For 9 crystals that contain nitrogen I computed the product of resistivity and mean free path and mean nearest-neighbour distance using PBEsol as implemented in the unnamed code. The values are collected below.

```
crystal           resistivity × mean free path (×10⁻¹⁶ Ω m²)  mean nearest-neighbour distance (Å)
TaNbN2 (P-3m1)                                         15.70                                 2.21
Hf2TiTaN2 (Amm2)                                       14.76                                 2.12
Zr3CN2 (I4/mmm)                                        10.19                                 2.29
ZrInN2 (P4/mmm)                                        10.52                                 2.30
HfTaCN (P3m1)                                          19.43                                 2.25
Ga3InN (Pm-3m)                                         10.00                                 2.37
Ti2AlN (R3m)                                           14.33                                 2.25
Nb2VN3 (P-6m2)                                         49.88                                 2.15
TaNbRuN3 (Amm2)                                        17.00                                 2.15
```

Nb2VN3 has the largest product of resistivity and mean free path in the table, 49.88 ×10⁻¹⁶ Ω m², and Ga3InN the smallest, 10.00 ×10⁻¹⁶ Ω m². Crystals with a larger product of resistivity and mean free path mostly have a smaller mean nearest-neighbour distance, though not without exceptions. Compare HfTaCN with Hf2TiTaN2: the first has the larger product of resistivity and mean free path (19.43 ×10⁻¹⁶ Ω m² against 14.76 ×10⁻¹⁶ Ω m²) and still the larger mean nearest-neighbour distance (2.25 Å against 2.12 Å).